## Maximum zone-centre phonon frequency without LO shift, mean nearest-neighbour distance and density in crystals of three elements

Below are maximum zone-centre phonon frequency without LO shift, mean nearest-neighbour distance and density for 19 crystals of three elements. The values come from PBE calculations run in VASP.

```
crystal                    max. phonon at Γ, no LO shift (cm⁻¹)  mean nearest-neighbour distance (Å)  density (g/cm³)
K3NaH4 (Pmmm)                                               801                                 2.68             1.43
K4CdP2 (R-3m)                                               327                                 2.94             2.13
TiHgPt2 (Heusler)                                           149                                 2.81            15.58
CaMgSi (Pnma)                                               286                                 2.86             2.23
K3Mo2Cl9 (P6_3/mmc)                                         340                                 2.63             2.66
Si3Ge2Sn (Imm2)                                             438                                 2.46             4.01
Ti4C3N (Pm-3m)                                              590                                 2.16             5.01
BaLi4N2 (I4_1/amd)                                          670                                 2.11             3.02
TiAgPd2 (Pmmn)                                              216                                 2.79             9.69
HfTiGe2 (R-3m)                                              275                                 2.63             8.22
RbTaO3 (cubic perovskite)                                   466                                 2.20             7.75
Sc4AlN5 (I4/mmm)                                            748                                 2.15             4.17
MgCd3Se4 (Amm2)                                             264                                 2.64             4.84
CrFeO3 (R-3)                                                602                                 1.94             5.17
TiSiO4 (P-6m2)                                             1165                                 1.67             1.85
MgZn3Se4 (Pmm2)                                             292                                 2.50             4.55
Ta2VC3 (P-3m1)                                              660                                 2.18            11.79
HfSi3O8 (C2/m)                                              860                                 1.82             5.93
LuTiSi (P4/nmm)                                             302                                 2.77             7.10
```

TiSiO4 has the highest maximum zone-centre phonon frequency without LO shift in the table, 1165 cm⁻¹. TiHgPt2 has the lowest, 149 cm⁻¹. Mostly, the mean nearest-neighbour distance is smaller in crystals whose maximum zone-centre phonon frequency without LO shift is higher.

K3NaH4 and RbTaO3 go against this. K3NaH4 has the higher maximum zone-centre phonon frequency without LO shift (801 cm⁻¹ against 466 cm⁻¹), yet its mean nearest-neighbour distance is larger: 2.68 Å against 2.20 Å. Also against the tendency: K4CdP2 has a higher maximum zone-centre phonon frequency without LO shift than MgCd3Se4 (327 cm⁻¹ and 264 cm⁻¹), while its mean nearest-neighbour distance is larger (2.94 Å and 2.64 Å). Mean maximum zone-centre phonon frequency without LO shift: 773 cm⁻¹ for the 4 crystals that contain oxygen, 424 cm⁻¹ for the others.

Volumes from PBE tend to be slightly too large, which makes densities slightly too low.